The defect formation energy and outward shift of the neighbours of 12 carbon vacancies in crystals that contain carbon were determined by PBE calculations in VASP and are presented below.

| crystal | crystal structure | defect | defect formation energy (eV) | mean outward shift of neighbours (Å) |
|---|---|---|---|---|
| SiC | wurtzite | C vacancy, cell of 35 atoms | 4.20 | -0.02 |
| Zr2HfCN2 | Immm | C vacancy, cell of 29 atoms | 1.74 | 0.09 |
| TiSiC2 | P3m1 | C vacancy (site 6 of 8), cell of 47 atoms | 1.10 | -0.03 |
| Si4GeSn2C5 | P3m1 | C vacancy (site 2 of 5), cell of 35 atoms | 3.02 | -0.22 |
| Si5Ge2C3 | R3m | C vacancy (site 3 of 3), cell of 29 atoms | -1.31 | -0.26 |
| SnC | zinc blende | C vacancy, cell of 31 atoms | 2.47 | -0.06 |
| Si4SnC5 | P3m1 | C vacancy (site 3 of 5), cell of 29 atoms | 0.09 | -0.10 |
| ZrTa4C5 | C2/m | C vacancy (next to 6 Ta), cell of 29 atoms | 0.51 | 0.09 |
| MgHfOs2C4 | P4mm | C vacancy (site 2 of 4), cell of 31 atoms | -0.36 | -0.16 |
| Hf4Al2CN | P-3m1 | C vacancy, cell of 31 atoms | 3.12 | 0.06 |
| SrC2 | C2/c | C vacancy, cell of 23 atoms | 3.13 | -0.60 |
| TiTa2C3 | P-3m1 | C vacancy (next to 6 Ta), cell of 23 atoms | 0.61 | 0.03 |

The defect formation energy and the outward shift of the neighbours do not appear to be correlated in any systematic way for these crystals. A similar defect formation energy does not imply a similar outward shift of the neighbours, as the case of the C vacancy in Hf4Al2CN (3.12 eV, 0.06 Å) and the C vacancy in SrC2 (3.13 eV, -0.60 Å) shows. The energies listed correspond to neutral defects, with the pure elements serving as the reservoir for exchanged atoms.